**Density of states near the Fermi level and Fermi velocity for crystals of space group R-3m**

The data cover 8 crystals of space group R-3m. Their density of states near the Fermi level and Fermi velocity were computed in SIESTA 5.4.2 at the revPBE level. These calculations start from structures relaxed with PBE.

\begin{tabular}{lrr}
\hline
crystal & DOS within 0.2 eV of the Fermi level (states/eV per atom) & mean Fermi velocity (×10⁵ m/s) \\
\hline
Co2NiCu & 1.01 & 3.18 \\
Co2NiIr & 1.36 & 2.75 \\
CoAg & 0.97 & 3.54 \\
LiMnO2 & 0.68 & 1.45 \\
AuSbO2 & 0.57 & 3.53 \\
LiNiO2 & 0.61 & 1.58 \\
VAuO2 & 0.45 & 3.08 \\
VMnN2 & 0.64 & 3.65 \\
\hline
\end{tabular}

No clear link between the density of states near the Fermi level and the Fermi velocity appears in these data. Among these crystals, the density of states near the Fermi level is highest for Co2NiIr (1.36 states/eV per atom). It is lowest for VAuO2 (0.45 states/eV per atom). Among the crystals, 3 contain cobalt. Their mean density of states near the Fermi level is 1.11 states/eV per atom, against 0.59 states/eV per atom for the rest.